The table below holds the refractive index and Young's modulus of 11 crystals of space group P3m1, obtained from PBE calculations performed in VASP.

```json
[
  {"crystal": "ScAlP2", "long-wavelength refractive index": 2.97, "Young's modulus (GPa)": 48.7},
  {"crystal": "YAlP2", "long-wavelength refractive index": 2.94, "Young's modulus (GPa)": 23.5},
  {"crystal": "ScAlGaN3", "long-wavelength refractive index": 2.84, "Young's modulus (GPa)": 322.2},
  {"crystal": "SiC", "long-wavelength refractive index": 2.66, "Young's modulus (GPa)": 432.3},
  {"crystal": "MgZnTe2", "long-wavelength refractive index": 2.65, "Young's modulus (GPa)": 41.1},
  {"crystal": "ScInN2", "long-wavelength refractive index": 2.64, "Young's modulus (GPa)": 128.0},
  {"crystal": "ScGaN2", "long-wavelength refractive index": 2.57, "Young's modulus (GPa)": 154.8},
  {"crystal": "Zn3SeS2", "long-wavelength refractive index": 2.53, "Young's modulus (GPa)": 79.7},
  {"crystal": "ScAlN2", "long-wavelength refractive index": 2.42, "Young's modulus (GPa)": 171.5},
  {"crystal": "BaSr2Ti2SnO9", "long-wavelength refractive index": 2.34, "Young's modulus (GPa)": 239.7},
  {"crystal": "Mg4Te2SeS", "long-wavelength refractive index": 2.25, "Young's modulus (GPa)": 37.2}
]
```

Knowing the Young's modulus of a crystal in this table says little about its refractive index. Among these crystals, the refractive index of ScAlP2 is highest, at 2.97. That of Mg4Te2SeS is lowest, at 2.25.